Density of states near the Fermi level and work function across a set of films with (100) faces

Using GPAW at the LDA level, we computed the density of states near the Fermi level and work function of 10 films with (100) faces. The table collects these results. Each crystal structure was first relaxed with PBEsol, and the calculations started from these geometries.

| crystal | crystal structure | film | DOS within 0.2 eV of the Fermi level (states/eV per atom) | work function (eV) |
|---|---|---|---|---|
| TaW(100) | – | 10 Å, Ta at the surface | 1.237 | 4.27 |
| Hf4CdPt(100) | C2/m | 11.3 Å | 1.284 | 4.34 |
| Co2C(100) | Pnnm | 10.7 Å | 1.163 | 4.49 |
| InAu2Sb(100) | Pmmn | 4.4 Å | 0.759 | 4.49 |
| InSb(100) | I-4m2 | 8.7 Å | 0.394 | 4.56 |
| TiSi2(100) | Cmcm | 3.5 Å | 1.230 | 4.57 |
| CoPd(100) | – | 8 Å, Pd at the surface | 1.135 | 4.89 |
| V3B4(100) | Immm | 5.9 Å | 0.536 | 4.89 |
| MgCuSe2(100) | Pmn2_1 | 6.0 Å | 0.708 | 5.66 |
| TiIrO4(100) | Cmmm | 12.8 Å | 0.458 | 6.27 |

Compare the density of states near the Fermi level with the work function: where the first is higher, the second is usually smaller. MgCuSe2(100) and InSb(100) go against this. The density of states near the Fermi level is higher for MgCuSe2(100) (0.708 states/eV per atom) than for InSb(100) (0.394 states/eV per atom), whereas the work function of MgCuSe2(100), 5.66 eV, is larger than that of InSb(100), 4.56 eV. The density of states near the Fermi level is highest for Hf4CdPt(100), at 1.284 states/eV per atom, and lowest for InSb(100), at 0.394 states/eV per atom.